Crystals of three elements and their density, band gap and volume per atom

Listed here are 9 crystals of three elements together with their density, band gap and volume per atom. The calculations used PBE+D4 as implemented in CP2K. Only the mean atomic mass is not calculated. It is fixed by the formula. PBE+D4 usually gives band gaps smaller than those measured.

```
crystal                    density (g/cm³)  mean atomic mass (u)  band gap (eV)  volume per atom (Å³)
GaInSb2 (P3m1)                        5.53                107.02            0.0                32.143
Mg4Ag3Au (Im-3m)                      7.12                 77.22            0.0                18.001
ZnIn2Se4 (I-4)                        5.40                 87.27            0.9                26.860
In2TeC (R3m)                          6.15                 92.31            0.0                24.915
CsCaF3 (cubic perovskite)             3.97                 46.00            6.9                19.228
Li2CO3 (C2/c)                         2.04                 12.31            5.0                10.030
Ga4SbAs3 (P3m1)                       5.31                 78.18            0.0                24.430
LiCuBr2 (P-4m2)                       4.31                 57.57            1.6                22.169
MgSiN2 (R-3m)                         3.94                 20.10            4.2                 8.472
```

A mean band gap of 0.3 eV holds for the 3 crystals that contain indium, against 3.0 eV for the rest. As a rule, the entries with a higher density are those with a smaller band gap. The trend does not hold for ZnIn2Se4 and Ga4SbAs3. Although the density of ZnIn2Se4 is higher (5.40 g/cm³ versus 5.31 g/cm³), its band gap is larger (0.9 eV versus 0.0 eV).